### Computed bulk modulus, mean nearest-neighbour distance and estimated Vickers hardness of crystals that contain antimony

Below are the bulk modulus, mean nearest-neighbour distance and estimated Vickers hardness of 10 crystals that contain antimony, all calculated with SevenNet-0+D3(BJ) in SevenNet.

| crystal | structure | bulk modulus (GPa) | mean nearest-neighbour distance (Å) | estimated Vickers hardness (GPa) |
|---|---|---|---|---|
| Al4SbAs3 | Cm | 67 | 2.4682 | 4 |
| Al4GaSb2P3 | R3m | 66 | 2.4225 | 3 |
| Al2SbAs | Pmm2 | 62 | 2.5261 | 3 |
| Al5Sb4As | Imm2 | 58 | 2.5772 | 3 |
| AlGa3Sb2As2 | P3m1 | 55 | 2.5017 | 3 |
| AlGa2InSbAs3 | P3m1 | 54 | 2.5067 | 3 |
| Al2InSb3 | Imm2 | 50 | 2.6919 | 2 |
| In5Sb4As | Imm2 | 43 | 2.7623 | 2 |
| Ga2In3Sb5 | C2 | 42 | 2.7162 | 2 |
| In6BSb7 | R3 | 41 | 2.6174 | 2 |

The highest bulk modulus belongs to Al4SbAs3 (67 GPa), while In6BSb7 has the lowest (41 GPa). On the whole, the bulk modulus rises with the estimated Vickers hardness in this table. The 7 crystals that contain aluminium have a mean bulk modulus of 59 GPa, and the others one of 42 GPa.